For 10 crystals of space group R-3m, the density and mean nearest-neighbour distance listed in the table are results of calculations carried out with tblite at the GFN1-xTB level. The mean atomic mass requires no calculation, since it is fixed by the formula of each crystal.

```
crystal,density (g/cm³),mean nearest-neighbour distance (Å),mean atomic mass (u)
CdPb3Se4,8.5,2.9447,131.2
Rh,11.9,2.7108,102.9
In4AsP3,6.6,2.6896,78.4
GaAlAs2,5.7,2.5890,61.6
Ti3WC4,8.1,2.1112,46.9
HfTi3N4,8.3,2.1012,47.3
Ti2N,5.0,2.0997,36.6
V5CN4,6.4,2.0239,32.3
V2N,6.3,2.0130,38.6
B4PN3,2.2,1.5146,14.5
```

The mean nearest-neighbour distance spans the range from 1.5146 Å for B4PN3 to 2.9447 Å for CdPb3Se4. On the whole, the mean atomic mass and the mean nearest-neighbour distance rise together: where the mean atomic mass is higher, the mean nearest-neighbour distance is usually larger too. One pair that goes against it is HfTi3N4 and Ti3WC4. Although HfTi3N4 has the higher mean atomic mass, 47.3 u compared with 46.9 u, its mean nearest-neighbour distance of 2.1012 Å is smaller than the 2.1112 Å of Ti3WC4.